# Data set: band gap and maximum atomic spin moment of crystals that contain oxygen

Included here are 10 crystals that contain oxygen, each with its band gap and maximum atomic spin moment. The calculations were carried out in VASP at the r2SCAN level.

```
crystal     structure  band gap (eV)  max. spin moment of an atom (μB)
LaTiAl2O6      P4/mmm          0.000                             1.033
Sr3Ti2RuO9     P4/mmm          0.000                             1.421
TiNbV2O8         P2/m          0.000                             1.436
AlCoNO         Pmc2_1          1.027                             2.587
VCrO4            Cmcm          1.425                             2.817
Mg2Mn3O8         C2/m          1.804                             2.857
KCrO2            R-3m          2.282                             2.910
BaHfFe2O6      P4/mmm          0.000                             3.534
FeRuBi2O6        R-3m          0.000                             3.967
Li3Fe3NiO8       R-3m          0.373                             4.102
```

The mean band gap is 0.000 eV for the 3 crystals that contain titanium and 0.987 eV for those that do not. There is no discernible trend connecting maximum atomic spin moment with band gap in this set.